# Maximum shift of a host atom, defect formation energy, outward shift of the neighbours and density of states near the Fermi level for a set of zirconium vacancies

Listed below are the maximum shift of a host atom, defect formation energy, outward shift of the neighbours and density of states near the Fermi level of 7 zirconium vacancies, as calculated in VASP 6.6.1 with PBE.

```
crystal    crystal structure                                       defect  max. shift of a host atom (Å)  defect formation energy (eV)  mean outward shift of neighbours (Å)  DOS within 0.4 eV of the Fermi level (states/eV per atom)
Zr4HfC2N3               R-3m   Zr vacancy (site 2 of 2), cell of 29 atoms                          0.138                          5.67                                   0.1                                                      0.230
ZrWBC                    R3m                 Zr vacancy, cell of 27 atoms                          0.135                          5.60                                   0.0                                                      0.346
ZrTiSi4                 F222                 Zr vacancy, cell of 35 atoms                          0.236                          3.85                                  −0.1                                                      0.428
ZrTi3Si4                  Pm                 Zr vacancy, cell of 31 atoms                          0.167                          3.61                                  −0.1                                                      0.502
Zr3AlN                  Cmcm  Zr vacancy (15-fold site), cell of 29 atoms                          0.139                          3.49                                   0.1                                                      0.642
Zr10Al6O               P-31m   Zr vacancy (site 2 of 3), cell of 33 atoms                          0.258                          2.51                                  −0.1                                                      0.940
Zr6Ga2Pt               P-62m  Zr vacancy (14-fold site), cell of 26 atoms                          0.196                          2.54                                  −0.2                                                      1.066
```

Crystals with a higher defect formation energy tend to have a lower density of states near the Fermi level, although the relation is not strict. The tendency does not hold for the Zr vacancy in Zr6Ga2Pt and the Zr vacancy in Zr10Al6O. The defect formation energy is 2.54 eV for the Zr vacancy in Zr6Ga2Pt and 2.51 eV for the Zr vacancy in Zr10Al6O, but the density of states near the Fermi level of the Zr vacancy in Zr6Ga2Pt, 1.066 states/eV per atom, is higher than the 0.940 states/eV per atom of the Zr vacancy in Zr10Al6O. The highest density of states near the Fermi level in the table belongs to the Zr vacancy in Zr6Ga2Pt, at 1.066 states/eV per atom, while the lowest is that of the Zr vacancy in Zr4HfC2N3, at 0.230 states/eV per atom. The defect energies refer to neutral defects, with atoms exchanged with the pure elements.